For 17 crystals of two elements I computed the formation energy and mean nearest-neighbour distance with r2SCAN in the unnamed code, and the results are collected in the table below. The mean atomic mass does not depend on the calculations at all, as it is fixed by the formula.

```
crystal,formation energy (eV/atom),mean nearest-neighbour distance (Å),mean atomic mass (u)
In2Ir (antifluorite),-0.2781,2.7507,140.6
V3As (Pm-3n),-0.5310,2.4222,56.9
AuPt7 (Fm-3m),0.0274,2.8003,195.3
YIr5 (P6/mmm),-0.3020,2.6971,175.0
BaSe3 (C2/m),-1.1477,2.8283,93.6
Zn3P2 (P4_2/nmc),-0.2705,2.3448,51.6
Al8Co (I4/mmm),-0.0596,2.6614,30.5
TiSi2 (fluorite),0.1824,2.5662,34.7
Be2C (antifluorite),-0.3280,1.8710,10.0
AgMo (R-3m),0.5652,2.7525,101.9
Sc2O3 (R3m),-3.7242,2.0513,27.6
RhIr5 (Pmm2),0.0766,2.7018,177.3
ZrAl3 (I4/mmm),-0.5329,2.8298,43.0
Si3C (C2),0.4306,1.9275,24.1
CaAu5 (F-43m),-0.4439,2.9095,170.8
GaCu (P3m1),0.0908,2.5367,66.6
Cu4W (I4/m),0.4011,2.4957,87.6
```

Of all the entries, CaAu5 shows the largest mean nearest-neighbour distance (2.9095 Å) and Be2C the smallest (1.8710 Å). As a rough rule in this table, the mean nearest-neighbour distance is larger for crystals whose mean atomic mass is higher, although not every pair follows it. The trend breaks for YIr5 relative to ZrAl3, where a higher mean atomic mass (175.0 u rather than 43.0 u) comes with a mean nearest-neighbour distance that is smaller, namely 2.6971 Å rather than 2.8298 Å.